## Memo on elastic constant C11, band gap and mean nearest-neighbour distance of crystals that contain strontium

The elastic constant C11, band gap and mean nearest-neighbour distance of 11 crystals that contain strontium are tabulated below. I obtained them from calculations with PBEsol, carried out in VASP. I derived the mean atomic mass from each formula. It is not an output of the calculations. As usual with PBEsol, these band gaps are probably smaller than measured ones. Some of these crystals exist only on paper, and calculations like these do not show which of them can be made.

| crystal | C11 (GPa) | band gap (eV) | mean atomic mass (u) | mean nearest-neighbour distance (Å) |
|---|---|---|---|---|
| SrMgTe2 (R-3m) | 69.38 | 1.62 | 91.8 | 3.070 |
| BaSrHf2O6 (P4/mmm) | 360.09 | 3.58 | 67.8 | 2.224 |
| SrZrTeO2 (P4/mmm) | 240.53 | 1.47 | 67.7 | 2.453 |
| BaSr2Hf3O9 (P4/mmm) | 366.60 | 3.60 | 66.1 | 2.220 |
| KSrIn3P4 (P-43m) | 67.78 | 0.34 | 66.1 | 2.752 |
| SrLiAs (P-6m2) | 94.66 | 0.60 | 56.5 | 2.781 |
| SrCa2AsN (P4/mmm) | 140.93 | 0.20 | 51.3 | 2.594 |
| SrAl2 (cubic Laves) | 101.48 | 0.00 | 47.2 | 3.067 |
| Sr6TiO8 (Fm-3m) | 188.95 | 3.29 | 46.8 | 2.279 |
| Sr3ZrTi2O9 (P-3m1) | 312.18 | 2.17 | 39.6 | 2.118 |
| Sr2MgSO6 (Fm-3m) | 254.16 | 2.23 | 32.8 | 1.922 |

The elastic constant C11 ranges from 67.78 GPa for KSrIn3P4 to 366.60 GPa for BaSr2Hf3O9. Crystals with a larger mean nearest-neighbour distance tend to have a lower elastic constant C11, though not in every case. One exception is BaSrHf2O6: its mean nearest-neighbour distance is larger than that of Sr2MgSO6 (2.224 Å against 1.922 Å), yet its elastic constant C11 is higher (360.09 GPa against 254.16 GPa). Taking only the 6 crystals that contain oxygen, I get a mean elastic constant C11 of 287.08 GPa, compared with 94.85 GPa for all other entries.